Table of change in volume per atom, distance to the site's neighbours and density of states near the Fermi level for point defects in crystals that contain nitrogen

Calculated with HSE06 in the unnamed plane-wave code: change in volume per atom, distance to the site's neighbours and density of states near the Fermi level for 8 point defects in crystals that contain nitrogen.

| crystal | crystal structure | defect | change in volume (%) | mean distance to neighbours (Å) | DOS within 0.4 eV of the Fermi level (states/eV per atom) |
|---|---|---|---|---|---|
| Zr3InN2 | P6_3/mmc | P-doped, cell of 36 atoms | 2.6 | 2.466 | 0.4 |
| Nb4N5 | I4/m | 20% P | 11.3 | 2.392 | 0.3 |
| MoN | P6_3/mmc | 6.25% Lu | 1.7 | 2.280 | 0.3 |
| Sc3InN | Pm-3m | O-doped, cell of 40 atoms | -0.1 | 2.251 | 0.4 |
| Y8C3N | R-3m | 3.12% Hf | -1.0 | 2.213 | 0.5 |
| TaN | WC type | Mo-doped, cell of 36 atoms | -0.5 | 2.212 | 0.1 |
| WN | WC type | 3.7% B | 0.3 | 2.190 | 0.4 |
| Ti2N | I4_1/amd | Mo-doped, cell of 30 atoms | -0.2 | 2.101 | 0.3 |

The largest change in volume per atom belongs to Nb4N5 with 20% P (11.3 %), the smallest change in volume per atom to Y8C3N with 3.12% Hf (-1.0 %). On the whole, change in volume per atom follows distance to the site's neighbours: the larger the distance to the site's neighbours, the larger the change in volume per atom, with exceptions. One exception: the distance to the site's neighbours of Y8C3N with 3.12% Hf is larger than that of WN with 3.7% B, 2.213 Å against 2.190 Å, yet its change in volume per atom, -1.0 %, is smaller than 0.3 %.